# Computed formation energy, volume per atom and density of crystals of space group P3m1 that contain nitrogen

For 16 crystals of space group P3m1 that contain nitrogen, we calculated formation energy, volume per atom and density with PET-MAD-S 1.6 as implemented in UPET, and the results are collected below. The mean atomic mass column is not a result of the calculations but follows from the formula.

| crystal | formation energy (eV/atom) | volume per atom (Å³) | density (g/cm³) | mean atomic mass (u) |
|---|---|---|---|---|
| GaIn3N4 | −0.21 | 14.509 | 6.73 | 58.78 |
| AlGaSbN | −0.14 | 18.732 | 5.15 | 58.12 |
| Ga5InAs2N4 | −0.26 | 15.541 | 5.96 | 55.78 |
| ScIn3N4 | −0.57 | 15.294 | 6.05 | 55.68 |
| Ga3AsPN | −0.26 | 17.953 | 5.07 | 54.85 |
| AlIn3N4 | −0.42 | 14.225 | 6.24 | 53.43 |
| AlGa2SbN2 | −0.59 | 16.053 | 5.45 | 52.70 |
| AlIn2N3 | −0.51 | 13.790 | 5.99 | 49.77 |
| ScGa2InN4 | −0.77 | 13.168 | 5.60 | 44.41 |
| AlGa5N6 | −0.84 | 11.215 | 5.67 | 38.30 |
| ScAl2Ga3N6 | −1.17 | 11.538 | 4.70 | 32.68 |
| Al3GaAs2N6 | −0.54 | 12.522 | 4.25 | 32.05 |
| YScBN3 | −0.70 | 10.461 | 4.94 | 31.12 |
| Al5InN6 | −1.33 | 11.231 | 4.11 | 27.81 |
| ScAl3N4 | −1.65 | 11.377 | 3.32 | 22.74 |
| ScBN2 | −0.86 | 10.321 | 3.37 | 20.95 |

On the whole, the formation energy follows the mean atomic mass: a crystal with a higher mean atomic mass usually has a higher formation energy. Look at ScGa2InN4 and Al3GaAs2N6 to see that the rule is not strict: ScGa2InN4 has a higher mean atomic mass (44.41 u against 32.05 u), but a lower formation energy (−0.77 eV/atom against −0.54 eV/atom). The same thing happens with ScIn3N4 and AlIn3N4. Here ScIn3N4 has the higher mean atomic mass, 55.68 u against 53.43 u, yet its formation energy is lower: −0.57 eV/atom for ScIn3N4 and −0.42 eV/atom for AlIn3N4. Looking at the formation energy, AlGaSbN sits at the top with −0.14 eV/atom, while ScAl3N4 is at the bottom with −1.65 eV/atom.